Scope: 7 crystals of space group P-3m1 that contain antimony. Quantities: density and formation energy. Method: PET-MAD-S 1.6, run in UPET.

| crystal | density (g/cm³) | formation energy (eV/atom) |
|---|---|---|
| Ag2AuSb | 11.095 | 0.1598 |
| In2AuSb3 | 8.193 | -0.0234 |
| Sb3Se2S | 6.141 | 0.0618 |
| SrZn2Sb2 | 5.645 | -0.6221 |
| BaMg2Sb2 | 4.388 | -0.9817 |
| SrMg2Sb2 | 4.164 | -0.9491 |
| CaMg2Sb2 | 3.881 | -0.8958 |

Most crystals with a higher density also show a higher formation energy. BaMg2Sb2 departs from the tendency relative to CaMg2Sb2: a higher density (4.388 g/cm³ against 3.881 g/cm³) with a lower formation energy (-0.9817 eV/atom against -0.8958 eV/atom). Ag2AuSb has the highest density in the table, 11.095 g/cm³, and CaMg2Sb2 the lowest, 3.881 g/cm³.